Substitution energy, change in volume per atom and distance to the site's neighbours for a set of lithium-doped crystals

The substitution energy, change in volume per atom and distance to the site's neighbours given here for 11 lithium-doped crystals were calculated, with SevenNet-l3i5 as the method and SevenNet 0.13.0 as the code.

| crystal | crystal structure | defect | substitution energy (eV) | change in volume (%) | mean distance to neighbours (Å) |
|---|---|---|---|---|---|
| Mg | hcp | Li-doped, cell of 36 atoms | −0.1 | −0.5 | 3.1656 |
| YAlNi | P-62m | Li-doped, cell of 27 atoms | 1.2 | 2.0 | 2.9143 |
| AuSb2 | Pa-3 | Li-doped, cell of 24 atoms | −0.3 | −0.8 | 2.8138 |
| Al4Ni3Cu | P4/mmm | Li-doped, cell of 32 atoms | 0.8 | 1.2 | 2.6186 |
| Al8Cu3Ru | C222 | Li-doped, cell of 36 atoms | 0.6 | 0.8 | 2.6159 |
| GaFe | CsCl type | Li-doped, cell of 32 atoms | 1.0 | −0.1 | 2.5550 |
| SnC | rock salt | Li-doped, cell of 32 atoms | −1.3 | −1.2 | 2.5267 |
| ZnCd3SeS3 | Pm | Li-doped, cell of 32 atoms | −0.2 | 0.4 | 2.4966 |
| CdHg2S3 | P3m1 | Li-doped, cell of 24 atoms | −0.6 | −1.5 | 2.4712 |
| Mg4ZnO5 | R-3m | Li-doped, cell of 40 atoms | −0.5 | −1.1 | 2.1763 |
| Si3N4 | P6_3/m | Li-doped, cell of 42 atoms | 6.8 | 1.6 | 1.9472 |

The change in volume per atom and the substitution energy broadly follow each other in this table: where one is larger, the other is mostly higher. Against the tendency, the substitution energy of Li-doped Al8Cu3Ru is lower than that of Li-doped GaFe (0.6 eV against 1.0 eV), even though Li-doped Al8Cu3Ru has the larger change in volume per atom (0.8 % against −0.1 %).

All defects here are neutral. Their energies refer to atoms exchanged with the pure elements.